The table collects the calculated maximum atomic spin moment and volume per atom of 11 crystals that contain vanadium, obtained with PBEsol as implemented in GPAW 26.7.0.

```
crystal,max. spin moment of an atom (μB),volume per atom (Å³)
La2VCoO6 (P4/mmm),0.9,11.2
NbV4MoC6 (P-6m2),0.1,9.7
Ti2VFe3 (P-3m1),0.4,12.1
V3S4 (C2/m),1.4,14.8
HfTi2VO8 (Pmmm),1.0,10.8
NaMg14V (P-6m2),2.4,22.2
HfV3O8 (C2/m),1.0,10.5
VCo2Si (Heusler),1.0,11.1
Li2VSe2 (Fmm2),2.4,20.2
VS2 (Pa-3),1.4,15.9
NaVCuO4 (Cmcm),0.6,11.8
```

The volume per atom is largest for NaMg14V (22.2 Å³) and smallest for NbV4MoC6 (9.7 Å³). Crystals with a larger volume per atom tend to have a larger maximum atomic spin moment as well. Counter to the trend, Ti2VFe3 shows a maximum atomic spin moment of 0.4 μB, which is smaller than the 1.0 μB found for HfTi2VO8, even though Ti2VFe3 has the larger volume per atom (12.1 Å³ against 10.8 Å³). Averaged over the 4 crystals that contain oxygen, the volume per atom is 11.1 Å³. For the other crystals, the average is 15.1 Å³.